We calculated the electron affinity and minimum direct gap of 6 films that contain phosphorus with LDA, using CP2K 2026.2. The results are collected in the table. We did not relax the structures again. They had been relaxed earlier with PBE.

| crystal | crystal structure | film | electron affinity (eV) | minimum direct gap (eV) |
|---|---|---|---|---|
| AlTlAsP(010) | Pm | 6.2 Å | 4.7 | 0.946 |
| GaAlP2(11-20) | P3m1 | 5.8 Å | 4.8 | 1.368 |
| AlGa2P3(11-20) | P3m1 | 5.8 Å | 5.2 | 0.604 |
| Al3InP4(11-20) | P3m1 | 9.9 Å | 4.1 | 1.661 |
| Ga5As4P(11-20) | R3m | 8.1 Å | 4.1 | 1.201 |
| Al2Ga2AsP3(11-20) | R3m | 3.9 Å | 3.9 | 2.058 |

In most cases, the crystals with the larger electron affinity showed the smaller minimum direct gap. Comparing GaAlP2(11-20) with AlTlAsP(010) gave an exception. GaAlP2(11-20) had a larger electron affinity, 4.8 eV against 4.7 eV, and still a minimum direct gap that was larger, 1.368 eV against 0.946 eV. At the top of the range for minimum direct gap was Al2Ga2AsP3(11-20) with 2.058 eV. At the bottom was AlGa2P3(11-20) with 0.604 eV.